# Crystals of space group P-3m1: calculated basal-plane Drude plasma energy, density of states near the Fermi level and basal-plane product of resistivity and mean free path

The basal-plane Drude plasma energy, density of states near the Fermi level and basal-plane product of resistivity and mean free path given here for 7 crystals of space group P-3m1 were obtained by calculation, with PBE as the method and Quantum ESPRESSO as the code. No calculation is needed for the mean atomic mass, since it follows from the formula alone.

| crystal | basal-plane Drude plasma energy (eV) | mean atomic mass (u) | DOS within 0.2 eV of the Fermi level (states/eV per atom) | basal-plane product of resistivity and mean free path (×10⁻¹⁶ Ω m²) |
|---|---|---|---|---|
| Al3NiRu2 | 5.12 | 57.0 | 0.239 | 13.858 |
| Al3Co2Rh | 4.14 | 50.3 | 0.396 | 17.538 |
| RhRu | 7.73 | 102.0 | 1.071 | 4.535 |
| Al3RhRu2 | 5.65 | 64.3 | 0.528 | 10.514 |
| IrRu | 8.17 | 146.6 | 0.914 | 4.995 |
| Al3Co | 6.08 | 35.0 | 0.538 | 9.096 |
| Al3Cu | 8.92 | 36.1 | 0.335 | 7.769 |

Across the table, crystals with a higher basal-plane Drude plasma energy mostly have a smaller basal-plane product of resistivity and mean free path, although the link is not strict. A counterexample appears with Al3Cu and RhRu: with 8.92 eV against 7.73 eV, Al3Cu has the higher basal-plane Drude plasma energy, and still its basal-plane product of resistivity and mean free path is larger, at 7.769 ×10⁻¹⁶ Ω m² compared with 4.535 ×10⁻¹⁶ Ω m². Looking at the basal-plane Drude plasma energy column, Al3Cu stands at the top with 8.92 eV, whereas Al3Co2Rh, at 4.14 eV, has the lowest basal-plane Drude plasma energy of the table.